Using PySCF 2.15.1 and HSE06, the minimum direct gaps were calculated for 7 crystals that contain arsenic, as listed in the table below. Before these calculations, all structures had been relaxed with PBE+D3(BJ). Keep in mind that the mean atomic mass comes straight from the formula, not from the calculations.

| crystal | structure | mean atomic mass (u) | minimum direct gap (eV) |
|---|---|---|---|
| Sb3AsSe3 | R3m | 97 | 1.71 |
| CuAsPCl | P3m1 | 51 | 1.29 |
| AsPI4N2 | Cm | 80 | 2.09 |
| HfAsI | P3m1 | 127 | 2.65 |
| As2Te2ICl | P3m1 | 95 | 1.26 |
| AsI3 | P-31m | 114 | 2.60 |
| AsPN2Cl4 | Cm | 34 | 4.21 |

The mean atomic mass and the minimum direct gap vary largely independently of each other across the table. Of all the crystals listed, AsPN2Cl4 comes out with the largest minimum direct gap (4.21 eV), while As2Te2ICl has the smallest (1.26 eV).